## Minimum direct gap and elastic constant C11 for a set of crystals that contain strontium

The table lists the minimum direct gap and elastic constant C11 of 6 crystals that contain strontium, calculated with r2SCAN+rVV10 in the unnamed plane-wave code.

| crystal | structure | minimum direct gap (eV) | C11 (GPa) |
|---|---|---|---|
| Sr2HfGeO6 | Fm-3m | 5.382 | 352.46 |
| Sr2HfPbO6 | Fm-3m | 3.340 | 303.48 |
| SrTiO3 | cubic perovskite | 2.635 | 363.69 |
| SrHfAl2O6 | P4/mmm | 3.247 | 394.94 |
| SrO2 | I4/mmm | 3.413 | 182.85 |
| Sr4TaNbAl2O12 | I4/mmm | 1.099 | 369.08 |

- SrHfAl2O6 and SrO2 mark the two ends of the elastic constant C11 range, at 394.94 GPa and 182.85 GPa respectively.
- A higher elastic constant C11 is, for most entries, accompanied by a smaller minimum direct gap.
- The trend does not hold for Sr2HfGeO6 and Sr2HfPbO6. Although the elastic constant C11 of Sr2HfGeO6, 352.46 GPa, is higher than that of Sr2HfPbO6, 303.48 GPa, the minimum direct gap of Sr2HfGeO6 (5.382 eV) is larger than that of Sr2HfPbO6 (3.340 eV).